This report covers 8 crystals of space group P6_3/mmc that contain oxygen. For each of them I calculated the transverse speed of sound, density and elastic constant C33 with MACE-MPA-0 in MACE, and the table gives the values.

| crystal | transverse speed of sound (km/s) | density (g/cm³) | C33 (GPa) |
|---|---|---|---|
| In2Cd2O5 | 2.0 | 6.428 | 180 |
| AlInCu2O5 | 2.3 | 5.540 | 177 |
| InCuO2 | 2.3 | 6.065 | 278 |
| KBa3Ru2O9 | 2.4 | 4.966 | 107 |
| LaLuO3 | 2.7 | 7.417 | 203 |
| GaCuO2 | 2.9 | 5.978 | 395 |
| LiTaO2 | 3.2 | 9.261 | 356 |
| NaTaO2 | 3.5 | 8.928 | 288 |

NaTaO2 comes out with the highest transverse speed of sound in the table, 3.5 km/s, while the lowest transverse speed of sound, 2.0 km/s, belongs to In2Cd2O5. Broadly, a crystal with a higher elastic constant C33 also has a higher transverse speed of sound in these results. The trend fails for In2Cd2O5 and KBa3Ru2O9. In2Cd2O5 leads in elastic constant C33, 180 GPa to 107 GPa, and yet its transverse speed of sound of 2.0 km/s is lower than the 2.4 km/s of KBa3Ru2O9. I split the table: the mean transverse speed of sound is 2.2 km/s for the 3 crystals that contain indium and 2.9 km/s for the remaining ones.